Using MACE with MACE-MPA-0, I calculated the maximum shift of a host atom, outward shift of the neighbours and defect formation energy of 16 nickel vacancies, and these are the values.

```
crystal	crystal structure	defect	max. shift of a host atom (Å)	mean outward shift of neighbours (Å)	defect formation energy (eV)
SrNi2Ge	P6_3/mmc	Ni vacancy, cell of 31 atoms	0.2	-0.01	0.5
Al4Ni2AgRu	P4/mmm	Ni vacancy (site 1 of 2), cell of 31 atoms	0.1	-0.01	1.2
MnCoNi6	P4/mmm	Ni vacancy (next to 4 Mn and 8 Ni), cell of 31 atoms	0.1	-0.03	1.5
LuNi2Si2	I4/mmm	Ni vacancy, −1% biaxial strain in the (001) plane, cell of 24 atoms	0.1	-0.14	1.7
Ni	fcc	Ni vacancy, cell of 26 atoms	0.0	-0.02	1.6
NiPdSi2	Pmn2_1	Ni vacancy, cell of 31 atoms	0.1	-0.03	1.9
MnNi3	Cu3Au type	Ni vacancy, cell of 31 atoms	0.1	-0.02	1.7
NiMoSi	half-Heusler	Ni vacancy, cell of 23 atoms	0.6	-0.25	-0.3
NaLaNi4Si2	P-6m2	Ni vacancy (site 2 of 2), cell of 31 atoms	0.2	-0.01	0.5
Al2CoNi3	P4mm	Ni vacancy (site 2 of 3), cell of 23 atoms	0.2	-0.12	1.2
LuScNi2Sb2	R3m	Ni vacancy (next to 3 Lu, 4 Sb and 1 Sc), cell of 23 atoms	0.1	-0.02	0.8
NiAu	R-3m	Ni vacancy, cell of 31 atoms	0.2	0.04	0.8
NiP3	Im-3	Ni vacancy, cell of 31 atoms	0.1	0.00	2.6
NbNi3	Pmmn	Ni vacancy (site 1 of 2), cell of 31 atoms	0.1	-0.02	1.7
Fe3CoNi8	Cmmm	Ni vacancy (site 1 of 3), cell of 23 atoms	0.1	-0.03	1.8
LiNi2P2	I4/mmm	Ni vacancy, cell of 24 atoms	0.1	-0.06	1.2
```

Most crystals with a higher defect formation energy have a smaller maximum shift of a host atom. An exception to this tendency: the Ni vacancy in NiP3 has a defect formation energy of 2.6 eV, above the 1.6 eV of the Ni vacancy in Ni, but its maximum shift of a host atom (0.1 Å) is larger than that of the Ni vacancy in Ni (0.0 Å). The Ni vacancy in NiP3 has the highest defect formation energy in the table (2.6 eV), and the Ni vacancy in NiMoSi has the lowest defect formation energy (-0.3 eV).